# Crystals that contain gallium: minimum direct gaps

The table holds calculated minimum direct gaps. It covers 11 crystals that contain gallium. The method is PBE+D3(BJ), and the program is Quantum ESPRESSO 7.5. The input structures had been relaxed with PBEsol. Mean atomic masses were not calculated by the method. They are taken from the formula.

```
crystal,structure,minimum direct gap (eV),mean atomic mass (u)
Al3GaO6,R3,4.98,25
GaAlN2,R3m,2.73,31
GaN,zinc blende,1.79,42
LuAlGa2O6,Cm,3.04,44
Ga3In2N5,C2,0.68,51
Ga2CdS4,I-4,2.28,54
GaInP2,Pmn2_1,1.06,62
GaIn4P5,Imm2,0.77,68
Ga2CdSe4,I-4,1.46,81
GaAlSb2,P3m1,0.19,85
Ga2CdTe4,I-4,1.20,109
```

The minimum direct gap ranges from 0.19 eV for GaAlSb2 to 4.98 eV for Al3GaO6. A larger minimum direct gap tends to go with a lower mean atomic mass.

Ga2CdSe4 and Ga3In2N5 are one exception to this. The minimum direct gap of Ga2CdSe4 is larger (1.46 eV against 0.68 eV). Its mean atomic mass is higher (81 u against 51 u). For the 4 crystals that contain aluminium, the minimum direct gap averages 2.74 eV. For all others it averages 1.32 eV.